### Table of volume per atom, formation energy and density: crystals that contain silver

We ran PBEsol calculations in VASP 6.6.1 for 15 crystals that contain silver, and the table shows the resulting volume per atom, formation energy and density. The mean atomic mass column needs no calculation of its own, since the formula fixes it.

| crystal | structure | mean atomic mass (u) | volume per atom (Å³) | formation energy (eV/atom) | density (g/cm³) |
|---|---|---|---|---|---|
| AgMo3 | Pm-3n | 99 | 15.5 | 0.37 | 10.60 |
| AgGeAs | P4_2/mmc | 85 | 21.9 | 0.35 | 6.45 |
| Ag3PTe4 | I-42m | 108 | 29.4 | 0.07 | 6.10 |
| InAgSn | I4mm | 114 | 22.3 | 0.01 | 8.48 |
| In2Cd3Ag3 | Fmmm | 111 | 19.5 | 0.00 | 9.48 |
| Ag3PbP7 | P2_1/m | 68 | 20.1 | -0.03 | 5.62 |
| AgAuBr2 | R-3m | 116 | 22.7 | -0.10 | 8.49 |
| AgHgAsS3 | Cc | 80 | 21.5 | -0.15 | 6.18 |
| LiAl3Ag2Te6 | P31m | 89 | 26.2 | -0.33 | 5.66 |
| Ag2BrCl | Amm2 | 83 | 21.2 | -0.37 | 6.50 |
| Ga4Ag2As2SeS3 | C2 | 68 | 22.1 | -0.40 | 5.13 |
| GaAgSO | P3m1 | 56 | 16.3 | -0.55 | 5.76 |
| AgAsO3 | R-3c | 46 | 14.4 | -0.63 | 5.32 |
| GaCd2AgO4 | Aem2 | 58 | 14.8 | -1.09 | 6.53 |
| Li2CuAgF4 | P-6m2 | 33 | 10.0 | -1.90 | 5.40 |

At the upper end of the volume per atom range is Ag3PTe4, with 29.4 Å³. At the lower end is Li2CuAgF4, with 10.0 Å³. There is a general trend in the table for the volume per atom to be larger where the mean atomic mass is higher.

One exception is AgMo3. Its mean atomic mass is higher than that of Ga4Ag2As2SeS3 (99 u against 68 u), yet its volume per atom is smaller (15.5 Å³ against 22.1 Å³). Averaged over the 3 crystals that contain oxygen, the volume per atom is 15.2 Å³. For the remaining crystals it is 21.0 Å³.